Crystals of space group I4/m that contain oxygen: calculated effective electron mass, effective hole mass and band gap

Using PBE as implemented in CP2K, we computed the effective electron mass, effective hole mass and band gap of 8 crystals of space group I4/m that contain oxygen. The table below summarizes these values. Unlike the other columns, the mean atomic mass comes from the formula rather than from the calculations.

```
crystal	electron mass (mₑ)	hole mass (mₑ)	band gap (eV)	mean atomic mass (u)
PbZrO3	0.42	1.198	2.4	69.3
La2TiPbO6	0.91	0.553	1.4	62.9
HfPbO3	0.39	1.257	2.4	86.7
La2GePbO6	0.96	1.137	1.6	65.4
La2SiPbO6	0.87	2.001	1.8	60.9
La2SnPbO6	1.06	1.015	1.3	70.0
ZrHfPb2O6	0.29	0.765	2.1	78.0
MgZn2WO6	0.32	4.863	1.6	43.5
```

The band gap and the effective electron mass largely run against each other, so a larger band gap mostly comes with a smaller effective electron mass. Compare PbZrO3 with MgZn2WO6. The band gap is larger for PbZrO3 (2.4 eV against 1.6 eV), but the effective electron mass of PbZrO3 is larger (0.42 mₑ against 0.32 mₑ). The 4 crystals that contain lanthanum have a mean band gap of 1.5 eV, while the others average 2.1 eV. The band gap drops steadily along La2SiPbO6 1.8 eV, La2GePbO6 1.6 eV, La2SnPbO6 1.3 eV, in which only one element changes, each time to the next member down its group.

Measured band gaps are usually larger than those obtained with PBE.